### Crystals of space group P4/mmm that contain carbon: calculated lattice parameter a, net spin moment per atom and density of states near the Fermi level

Here you find 9 crystals of space group P4/mmm that contain carbon with their lattice parameter a, net spin moment per atom and density of states near the Fermi level, each calculated with PBE in Quantum ESPRESSO 7.5.

| crystal | a (Å) | net moment per atom (μB) | DOS within 0.2 eV of the Fermi level (states/eV per atom) |
|---|---|---|---|
| Mn6InGeC2 | 3.84 | 0.88 | 0.764 |
| NbCrCN | 3.10 | 0.63 | 0.375 |
| Mn6SiGeC2 | 3.77 | 0.58 | 0.651 |
| TaCrC2 | 3.09 | 0.58 | 0.506 |
| CrMoC2 | 3.03 | 0.48 | 0.524 |
| TiCrC2 | 3.01 | 0.36 | 0.590 |
| SrFeCO2 | 4.05 | 0.34 | 0.334 |
| YMn2Ge2C | 3.92 | 0.23 | 0.636 |
| TaRuC2 | 3.11 | 0.14 | 0.658 |

- Of all entries, SrFeCO2 shows the largest lattice parameter a (4.05 Å) and TiCrC2 the smallest (3.01 Å).
- Knowing the net spin moment per atom of a crystal here tells you little about its lattice parameter a.
- The mean lattice parameter a is 3.06 Å for the 4 crystals that contain chromium and 3.74 Å for the rest.